This step of the workflow collects the effective hole mass and volume per atom of 7 crystals that contain lithium, each calculated with mBEEF using VASP.

```
crystal    structure  hole mass (mₑ)  volume per atom (Å³)
Li4SnO4         Cmcm             1.7                 10.37
LiAlS2      P6_3/mmc             0.8                 19.22
LiGaSnS4         I-4             0.8                 23.97
LiGaSeS   I2_12_12_1             0.6                 21.60
LiGaSe2        I-42d             0.5                 23.40
NaLi2P       Heusler             0.4                 14.58
NaLi2As      Heusler             0.3                 15.95
```

The largest effective hole mass in the table belongs to Li4SnO4 (1.7 mₑ), and the smallest to NaLi2As (0.3 mₑ). For these crystals, the effective hole mass does not follow the volume per atom in any clear way.